Films that contain iron: density of states near the Fermi level and net spin moment per atom

This table holds calculated density of states near the Fermi level and net spin moment per atom for 6 films that contain iron. The method was HSE06, and the unnamed program. Before these calculations, the structures were relaxed with r2SCAN, which is not the method used here.

| crystal | crystal structure | film | DOS within 0.2 eV of the Fermi level (states/eV per atom) | net moment per atom (μB) |
|---|---|---|---|---|
| Al3Fe4(001) | I4/mmm | 9.8 Å | 0.277 | 1.48 |
| Fe3Pt(311) | Cu3Au type | 4.4 Å | 0.308 | 2.50 |
| Al5Fe3(110) | P4/mmm | 4.1 Å | 0.256 | 0.86 |
| FeSn(10-11) | P6/mmm | 8.4 Å | 0.319 | 1.46 |
| GaFe3(311) | Cu3Au type | 5.4 Å | 0.298 | 2.15 |
| Fe2Co3Ge(10-10) | P-3m1 | 6.9 Å | 0.182 | 1.93 |

Within this set, the net spin moment per atom gives no clear indication of the density of states near the Fermi level. Among these crystals the density of states near the Fermi level is highest for FeSn(10-11) (0.319 states/eV per atom) and lowest for Fe2Co3Ge(10-10) (0.182 states/eV per atom).